Computed values for films that contain nitrogen: mean nearest-neighbour distance, ionisation energy, electron affinity and surface energy

The table lists the mean nearest-neighbour distance, ionisation energy, electron affinity and surface energy of 7 films that contain nitrogen. The values were calculated with PBEsol in CP2K.

```
crystal        crystal structure    film  mean nearest-neighbour distance (Å)  ionisation energy (eV)  electron affinity (eV)  surface energy (J/m²)
ZnSiN2(100)               Pna2_1  10.5 Å                               1.7699                    5.70                   3.651                  2.053
CsCSN(100)                  Pnma   8.2 Å                               1.8036                    5.37                   1.251                  0.118
ZnGeN2(100)               Pna2_1   8.1 Å                               1.8506                    5.58                   4.493                  1.694
NbNO(110)                 I4_1md   5.6 Å                               1.8879                    6.49                   4.633                  1.248
AlN(0001)               P6_3/mmc  12.6 Å                               1.9154                    5.33                   1.924                  1.015
NbN(110)                  I4_1md   5.1 Å                               2.1211                    3.03                   2.905                  3.062
Ca2BrN(11-20)               R-3m   3.7 Å                               2.3954                    2.97                   1.799                  0.678
```

The mean nearest-neighbour distance and the ionisation energy tend to move in opposite directions. A larger mean nearest-neighbour distance usually goes with a lower ionisation energy. The tendency does not hold for NbNO(110) and CsCSN(100). The mean nearest-neighbour distance of NbNO(110) is larger: 1.8879 Å against 1.8036 Å. But its ionisation energy is higher: 6.49 eV against 5.37 eV.